Listed are 14 crystals of space group Cmmm and their degree of spin polarisation near the Fermi level and density of states near the Fermi level. The calculations used r2SCAN and were carried out in VASP 6.6.1. Before these calculations, the structures had been relaxed with PBEsol. The mean atomic mass is given for reference. It is derived from the formula, not computed.

```
crystal      mean atomic mass (u)  degree of spin polarisation (%)  DOS within 0.2 eV of the Fermi level (states/eV per atom)
Ni5Pd2Pt                     87.7                               76                                                        1.2
MnPd7                       100.0                               41                                                        0.9
HfVSe4                       90.9                               74                                                        0.4
MnFe2Ni2Pt3                 108.7                               54                                                        0.6
Mn4AlInB4                    40.5                               26                                                        0.6
Fe2CoRh                      68.4                               61                                                        0.7
MnNi5                        58.1                               56                                                        0.6
Fe2CoPd                      69.3                               55                                                        0.5
MnNi7                        58.2                               66                                                        0.8
MnFePdPt                    103.1                               61                                                        0.7
Fe2PdPt                     103.3                               53                                                        0.6
Fe7Co                        56.2                               53                                                        0.6
TiTaO4                       48.8                               72                                                        0.4
MnFeNiPt                     91.1                               56                                                        0.7
```

The degree of spin polarisation near the Fermi level ranges from 26 % for Mn4AlInB4 to 76 % for Ni5Pd2Pt. Sorted by degree of spin polarisation near the Fermi level, the crystals show no orderly pattern in their mean atomic masses. Taken as a group, the 7 crystals that contain manganese have a mean degree of spin polarisation near the Fermi level of 51 %. The remaining crystals have a mean of 63 %.